For 8 films that contain sulfur, the minimum direct gap, ionisation energy and electron affinity were calculated with HSE06 in VASP. The results are given below. Geometries come from a prior relaxation with r2SCAN.

```
crystal	crystal structure	film	minimum direct gap (eV)	ionisation energy (eV)	electron affinity (eV)
Cu2S(001)	P4_32_12	5.2 Å	3.0	5.29	3.05
Zn4SeS3(11-20)	P3m1	7.7 Å	3.7	6.71	3.06
CdHgTeS(11-20)	P3m1	4.4 Å	2.7	6.14	3.48
InCd2CuS4(100)	I-42m	5.6 Å	2.5	5.62	3.51
Pb3Se2S(001)	Immm	12.8 Å	1.5	5.03	3.55
Cd4Te2SeS(11-20)	R3m	8.8 Å	2.2	6.03	3.85
ZnCd2Hg3Te3S3(010)	Cm	19.5 Å	0.9	5.68	4.79
HfTiS4(010)	Cmmm	12.6 Å	0.6	6.54	5.98
```

The largest and smallest values of ionisation energy are found for Zn4SeS3(11-20) (6.71 eV) and Pb3Se2S(001) (5.03 eV) respectively. The data give no clear connection between minimum direct gap and ionisation energy.